# Crystals that contain nitrogen: basal-plane Drude plasma energy, basal-plane product of resistivity and mean free path, volume per atom and density

For 6 crystals that contain nitrogen, the basal-plane Drude plasma energy, basal-plane product of resistivity and mean free path, volume per atom and density were computed with PBE, using VASP 6.6.1. The results are given in the table.

```
crystal,basal-plane Drude plasma energy (eV),basal-plane product of resistivity and mean free path (×10⁻¹⁶ Ω m²),volume per atom (Å³),density (g/cm³)
ZrTiN2 (P4/mmm),7.6,6.57,11.02,6.294
HfNbCN (P4/mmm),7.3,7.68,11.51,10.731
HfNb2CN2 (P-3m1),7.2,7.35,11.30,9.902
Nb2VCN2 (I4mm),6.9,5.54,10.40,7.362
Ti2CrN3 (P-3m1),5.6,7.74,9.32,5.633
TaN (NiAs type),2.5,36.99,10.76,15.042
```

Crystals with a larger volume per atom mostly have a higher basal-plane Drude plasma energy as well, though this is a tendency and not a strict rule. The trend does not hold for HfNbCN and ZrTiN2. The volume per atom is 11.51 Å³ for HfNbCN and 11.02 Å³ for ZrTiN2, while the basal-plane Drude plasma energy is 7.3 eV and 7.6 eV respectively, so the basal-plane Drude plasma energy of HfNbCN is lower.

Looking at the volume per atom column, the largest value is 11.51 Å³ for HfNbCN and the smallest is 9.32 Å³ for Ti2CrN3. Averaged over the 3 crystals that contain niobium, the volume per atom is 11.07 Å³. For the remaining crystals the mean is 10.37 Å³.